### Results for crystals of space group Fmmm: volume per atom and formation energy

I ran PET-OMAD-S calculations in UPET for 16 crystals of space group Fmmm, and the table gives their volume per atom and formation energy. I did not calculate the mean atomic mass. It comes directly from the chemical formula.

```
crystal	volume per atom (Å³)	mean atomic mass (u)	formation energy (eV/atom)
W3Mo2	15.565	148.7	0.00
AlW2	15.299	131.6	0.04
ReMo2	15.092	126.0	0.06
WMo2	15.466	125.2	0.00
GaTlTeSe	27.594	120.2	-0.42
Nb2Mo	16.730	93.9	-0.04
Mg3W2	17.276	88.1	0.45
TaW2Si6	13.700	79.7	-0.46
Ti2Zn3Rh3	13.807	75.1	-0.54
NbMoSi	15.037	72.3	-0.49
W2MoSi6	13.342	70.2	-0.50
NbW2Si6	13.705	69.9	-0.49
VW2Si6	13.117	65.2	-0.48
HgSi4	18.547	62.6	0.27
AgSi4	17.371	44.0	0.28
Sc2GaInN4	11.147	41.3	-0.99
```

The largest volume per atom in the table belongs to GaTlTeSe (27.594 Å³), the smallest to Sc2GaInN4 (11.147 Å³). Crystals with a larger volume per atom mostly have a higher formation energy as well. Against this trend, GaTlTeSe has a formation energy of -0.42 eV/atom, which is lower than the 0.06 eV/atom of ReMo2, although its volume per atom of 27.594 Å³ is larger than the 15.092 Å³ of ReMo2. Along VW2Si6 13.117 Å³, NbW2Si6 13.705 Å³, TaW2Si6 13.700 Å³, where one element moves down its group, the volume per atom follows no steady trend.